## Calculated ionisation energy, electron affinity and band gap of films with (100) faces

The ionisation energy, electron affinity and band gap of 14 films with (100) faces were computed with PBEsol. GPAW 26.7.0 was used for all runs, and the table shows the results. These calculations start from structures relaxed with a different method, PBE.

```
crystal            crystal structure                    film  ionisation energy (eV)  electron affinity (eV)  band gap (eV)
CdSO4(100)                    Pmn2_1                  13.2 Å                   7.463                     4.9          2.538
Na3PSe4(100)                 P-42_1c                  11.1 Å                   5.420                     4.0          1.442
RbAlO2(100)                   Pna2_1                   8.5 Å                   2.757                     0.7          2.061
Si2GeC(100)                   Pmn2_1                   8.6 Å                   4.737                     4.4          0.359
Al6Ga4Sb5As5(100)                  –  8 Å, Sb at the surface                   4.642                     4.1          0.551
GaAlP2(100)                    P-4m2                   5.8 Å                   5.598                     5.1          0.468
AlGaO3(100)                     C2/m                  11.8 Å                   6.885                     3.9          2.936
ZrHfO4(100)                    I-4m2                   8.1 Å                   6.775                     2.9          3.853
Ga2O3(100)                      C2/m                  18.2 Å                   7.082                     5.2          1.918
SnSiO4(100)                     P2_1                   9.3 Å                   8.148                     5.7          2.461
LiBeAs(100)                        –  9 Å, Li at the surface                   4.267                     3.2          1.052
ZrTiO4(100)                    I-4m2                   7.8 Å                   6.920                     4.1          2.820
MgTaNbO6(100)                 P4_2nm                   4.8 Å                   8.067                     5.2          2.876
Tl2Ag2AsCl(100)               Pmn2_1                   4.6 Å                   4.633                     3.4          1.226
```

Crystals with a higher ionisation energy mostly have a larger electron affinity as well. AlGaO3(100) and Si2GeC(100) go against this. AlGaO3(100) has a higher ionisation energy (6.885 eV against 4.737 eV), yet its electron affinity is smaller (3.9 eV against 4.4 eV). ZrHfO4(100) and Al6Ga4Sb5As5(100) also break the trend. ZrHfO4(100) has the higher ionisation energy (6.775 eV against 4.642 eV), but its electron affinity is smaller (2.9 eV against 4.1 eV). The electron affinity is largest for SnSiO4(100) (5.7 eV) and smallest for RbAlO2(100) (0.7 eV).